Calculations with PBE in VASP 6.6.1 were carried out for 17 crystals that contain zirconium. The resulting density and formation energy are summarized in the table. PBE usually gives volumes slightly larger than measured, and thus densities that are slightly too low.

| crystal | density (g/cm³) | formation energy (eV/atom) |
|---|---|---|
| ZrVMo2 (P2/m) | 8.4 | 0.072 |
| Zr3Si5C8 (P3m1) | 4.2 | −0.041 |
| Zr2SbAs3S12 (Pm) | 2.8 | −0.437 |
| ZrRu (CsCl type) | 9.1 | −0.647 |
| Zr2HfAl3Ni3 (Amm2) | 7.1 | −0.656 |
| Zr3HfRu2N6 (P-3m1) | 8.5 | −0.737 |
| ZrWN2 (P4/mmm) | 11.3 | −0.740 |
| ZrSnS4 (P-4m2) | 4.2 | −0.747 |
| ZrHf7Si8 (C2) | 9.5 | −0.828 |
| CaZrRh6Si4 (P6/mmm) | 7.5 | −0.851 |
| ZrHfPt6B (P4mm) | 16.9 | −0.873 |
| ZrHfNb2S8 (P2/m) | 5.2 | −0.881 |
| ZrNb4N5 (Immm) | 8.0 | −1.164 |
| Zr3N2 (R-3c) | 6.9 | −1.445 |
| ZrHf3Ta2N6 (C2) | 13.0 | −1.492 |
| Zr2TiPb3O9 (Cm) | 7.7 | −2.439 |
| SrZrHfPbO6 (Pm) | 7.5 | −2.936 |

The highest formation energy in the table is found for ZrVMo2 (0.072 eV/atom), and the lowest formation energy for SrZrHfPbO6 (−2.936 eV/atom). No clear relation between formation energy and density is apparent in this table. Nearly matching formation energies (−0.740 eV/atom and −0.747 eV/atom) are found for ZrWN2 and ZrSnS4, yet their densities of 11.3 g/cm³ and 4.2 g/cm³ are clearly distinct.